**Computed band gaps of crystals that contain chlorine**

We calculated band gaps for 8 crystals that contain chlorine with PBE in Quantum ESPRESSO 7.5, and the results are collected in the table below. The average atomic mass needs no calculation of this kind, since the formula fixes it.

```
crystal    structure  band gap (eV)  mean atomic mass (u)
KClO3           Pnma          5.497                  24.5
K2NaCl3       I4/mmm          4.838                  34.6
CsRbZrCl6      F-43m          3.649                  58.0
LaCuPCl          R3m          1.904                  67.2
CsSnI2Cl        Pmmm          1.721                 108.2
PtPbCl6         R-3m          1.471                  76.9
AgCl       CsCl type          0.578                  71.7
Ag6TeSCl2         C2          0.489                  87.8
```

- In most cases a higher mean atomic mass goes along with a smaller band gap.
- The trend breaks for CsSnI2Cl and AgCl. With 108.2 u against 71.7 u, the mean atomic mass of CsSnI2Cl is higher, while its band gap of 1.721 eV is larger than the 0.578 eV of AgCl.
- For band gap, the range runs from 0.489 eV for Ag6TeSCl2 up to 5.497 eV for KClO3.